**The maximum atomic spin moment and gap between filled and empty levels of point defects in crystals that contain nitrogen**

For 7 point defects in crystals that contain nitrogen, the table gives the maximum atomic spin moment and gap between filled and empty levels as calculated with PBEsol+D3(BJ) in VASP. The crystal structures had been relaxed beforehand with PBE.

| crystal | crystal structure | defect | max. spin moment of an atom (μB) | gap between filled and empty levels (eV) |
|---|---|---|---|---|
| Mg2SiGeN4 | Pc | N vacancy (site 4 of 4), cell of 31 atoms | 0.135 | 0.231 |
| Si5GeN8 | I-4 | N vacancy (next to 1 Ge and 2 Si), cell of 27 atoms | 0.159 | 0.163 |
| Ge2N2O | Cmc2_1 | 16.7% H | 0.175 | 0.000 |
| CsLaNF | R3m | C-doped, cell of 28 atoms | 0.337 | 0.000 |
| Si3GeSn2N8 | Pm | 6.25% C | 0.379 | 0.525 |
| GaIn3N4 | Pm | Ga vacancy, cell of 31 atoms | 0.434 | 0.099 |
| GaInN2 | R3m | In vacancy, cell of 27 atoms | 0.485 | 0.316 |

Among the crystals, 3 contain silicon. Their mean gap between filled and empty levels is 0.306 eV, that of the others 0.104 eV. Across these crystals, the gap between filled and empty levels gives no clear indication of the maximum atomic spin moment.